The table below gives the mean nearest-neighbour distance and density of 20 crystals of space group I4_1/amd, calculated with PET-MAD-S 1.6 in UPET 0.3.1. Mean atomic masses are derived from the formulas and are not outputs of the calculations.

\begin{tabular}{lrrr}
\hline
crystal & mean nearest-neighbour distance (Å) & density (g/cm³) & mean atomic mass (u) \\
\hline
Pb & 3.23 & 10.64 & 207 \\
TaGaO4 & 1.84 & 7.88 & 52 \\
ScAuSe2 & 2.72 & 7.40 & 100 \\
GaCuTe2 & 2.77 & 7.09 & 97 \\
Sb & 3.12 & 7.02 & 122 \\
LaGe2 & 2.77 & 6.68 & 95 \\
BiVO4 & 1.83 & 6.29 & 54 \\
V2N & 1.93 & 6.09 & 39 \\
ScAgSe2 & 2.72 & 5.78 & 78 \\
HfTiSe4 & 2.41 & 5.78 & 90 \\
Li2AgSn2 & 2.75 & 5.69 & 72 \\
BaGe2 & 2.77 & 5.59 & 94 \\
ScCuSe2 & 2.66 & 5.51 & 67 \\
SnSiO4 & 1.70 & 5.50 & 35 \\
LiNiO2 & 1.89 & 5.08 & 24 \\
NbS2 & 2.41 & 4.59 & 52 \\
CaGa2 & 2.73 & 4.42 & 60 \\
LiSbS2 & 2.71 & 3.95 & 48 \\
SrSi2 & 2.61 & 3.46 & 48 \\
MgZnCl4 & 2.71 & 3.12 & 39 \\
\hline
\end{tabular}

As a rule, the mean atomic mass is higher where the mean nearest-neighbour distance is larger, though the trend is not strict. Compare MgZnCl4 with BiVO4: the mean nearest-neighbour distance is 2.71 Å for MgZnCl4 and 1.83 Å for BiVO4, so MgZnCl4 has the larger mean nearest-neighbour distance. Its mean atomic mass, however, is lower, 39 u against 54 u. Of all entries, SnSiO4 shows the smallest mean nearest-neighbour distance, 1.70 Å, while Pb shows the largest, 3.23 Å.